# Band gaps for a set of crystals of space group I4/m

The following table gathers 8 crystals of space group I4/m, together with their band gaps as calculated at the WC level in FLEUR MaX-R8.1. The structures entering these calculations come from an earlier relaxation with PBE. The mean atomic mass in the table is not a result of the calculations, since it follows directly from the chemical formula.

| crystal | mean atomic mass (u) | band gap (eV) |
|---|---|---|
| Ca2TiSnO6 | 34 | 2.95 |
| Sr2TaGaO6 | 52 | 4.05 |
| Ca2ZrTiO6 | 32 | 2.83 |
| Sr2ZrHfO6 | 54 | 3.79 |
| ZrTiPb2O6 | 65 | 2.10 |
| Sr2ZrSnO6 | 48 | 3.78 |
| Ti4O5 | 30 | 0.00 |
| Al4W | 58 | 0.00 |

Averaged over the 3 crystals that contain strontium, the band gap comes to 3.87 eV, compared with 1.58 eV for the rest of the table. If you compare the mean atomic mass with the band gap, you will not find a consistent pattern in this table.